Below are the band gap, effective electron mass and formation energy of 11 crystals that contain aluminium. All values were calculated with PBEsol in VASP 6.6.1.

| crystal | band gap (eV) | electron mass (mₑ) | formation energy (eV/atom) |
|---|---|---|---|
| Sr3TaAl3Si2O14 (P321) | 4.64 | 0.989 | -3.141 |
| Y2ScAlO6 (I4/m) | 3.36 | 0.810 | -3.450 |
| BaZrAl2O6 (P2_1/m) | 2.24 | 0.658 | -2.939 |
| Al2SnPbO6 (I-42m) | 0.33 | 0.644 | -2.113 |
| ScAlInN3 (C2/c) | 1.90 | 0.619 | -0.982 |
| La3ScAl2O9 (Cmmm) | 3.06 | 0.549 | -3.444 |
| Al4SiSnO10 (Amm2) | 3.69 | 0.538 | -2.747 |
| AlGa4InP6 (R3) | 1.24 | 0.148 | -0.382 |
| Al5In2Sb4AsP2 (Cm) | 0.49 | 0.103 | -0.194 |
| Al2Ga4As5P (Cm) | 0.93 | 0.080 | -0.366 |
| AlIn6As2P5 (R3m) | 0.34 | 0.039 | -0.225 |

The largest band gap belongs to Sr3TaAl3Si2O14, at 4.64 eV, while Al2SnPbO6 has the smallest, at 0.33 eV. The formation energy and the band gap tend to move in opposite directions: a higher formation energy usually goes with a smaller band gap. The tendency does not hold for Al2Ga4As5P and Al2SnPbO6. Although the formation energy of Al2Ga4As5P is higher (-0.366 eV/atom against -2.113 eV/atom), its band gap is larger (0.93 eV against 0.33 eV). The tendency also fails for Sr3TaAl3Si2O14 and Y2ScAlO6. Although Sr3TaAl3Si2O14 has the higher formation energy, -3.141 eV/atom against -3.450 eV/atom for Y2ScAlO6, its band gap of 4.64 eV is larger than that of Y2ScAlO6, which is 3.36 eV. Taking the 4 crystals that contain phosphorus separately, their mean band gap is 0.75 eV, compared with 2.75 eV for the remaining crystals.